**Computed work function and surface energy of films that contain nickel**

All 19 films that contain nickel in the table were run through GPAW with PBEsol to obtain their work function and surface energy.

```
crystal            crystal structure    film  work function (eV)  surface energy (J/m²)
KNi2Se2(100)                  I4/mmm   7.7 Å                3.83                    0.4
YNi2Si2(100)                  I4/mmm   5.9 Å                4.20                    2.0
ZnInNiBi(11-20)                 P3m1   4.3 Å                4.22                    0.8
Al4Ni3Pt(100)                   Cmmm  14.6 Å                4.32                    2.3
NiMo(110)                     P4/mmm   9.2 Å                4.37                    2.9
CoNiCu(11-20)                   P3m1   4.9 Å                4.54                    2.5
CoNiSi2Ge2(11-20)               R-3m   3.9 Å                4.58                    1.4
NbNi3(100)                    I4/mmm   3.6 Å                4.62                    2.9
Ni4W(110)                       I4/m   8.0 Å                4.69                    3.0
NiCu2(001)                      Immm  11.2 Å                4.70                    2.0
NiIrGe2(100)                  Pmn2_1   7.2 Å                4.76                    1.9
TlNi2Se2(101)                 I4/mmm   7.3 Å                4.76                    0.5
Ni2AuSn(110)                 Heusler   8.6 Å                4.86                    1.2
Al6NiPt2Ru3(010)                Cmmm   6.4 Å                4.87                    2.0
NiPtSiGe(110)                   P4mm   7.0 Å                4.91                    0.9
CoNi3B2(110)                    Fmm2   7.2 Å                4.96                    2.8
NiH(001)                   rock salt   9.2 Å                4.99                    1.6
CoNiCu2(110)                    Pmmm   4.1 Å                5.02                    1.9
CoNi2Cu(110)                    Pmm2   4.0 Å                5.13                    2.1
```

Range of work function: from 3.83 eV for KNi2Se2(100) up to 5.13 eV for CoNi2Cu(110). Knowing the surface energy of a crystal here says little about its work function.